Using UPET at the PET-OMat-S level, I obtained the change in volume per atom and distance to the site's neighbours of 12 phosphorus-doped crystals, as listed below.

| crystal | crystal structure | defect | change in volume (%) | mean distance to neighbours (Å) |
|---|---|---|---|---|
| RbLaO2 | R-3m | P-doped, cell of 28 atoms | 4.568 | 2.954 |
| TeSe | C2 | P-doped, cell of 36 atoms | -1.813 | 2.310 |
| LuAsO4 | I4_1/amd | P-doped, cell of 48 atoms | -1.206 | 1.562 |
| Si3Sn | P3m1 | P-doped, cell of 36 atoms | -2.230 | 2.358 |
| GaAgSe2 | I-42d | P-doped, cell of 32 atoms | -0.990 | 2.375 |
| Te | P3_121 | P-doped, cell of 27 atoms | -1.849 | 2.541 |
| GaN | zinc blende | P-doped, cell of 32 atoms | 4.042 | 2.234 |
| MgZn3O4 | P-4m2 | P-doped, cell of 32 atoms | 3.513 | 2.249 |
| Pb2TeS | R-3m | P-doped, cell of 28 atoms | -0.525 | 2.957 |
| SiGe9 | R3m | P-doped, cell of 40 atoms | 0.173 | 2.475 |
| Co9S8 | Fm-3m | P-doped, cell of 34 atoms | -0.004 | 2.118 |
| Si7Ge | R3m | P-doped, cell of 32 atoms | -1.048 | 2.364 |

In this table P-doped RbLaO2 has the largest change in volume per atom, 4.568 %, and P-doped Si3Sn the smallest, -2.230 %. In this table I find no clear relation between the change in volume per atom and the distance to the site's neighbours. The mean change in volume per atom is 2.292 % among the 3 crystals that contain oxygen and -0.472 % among the others.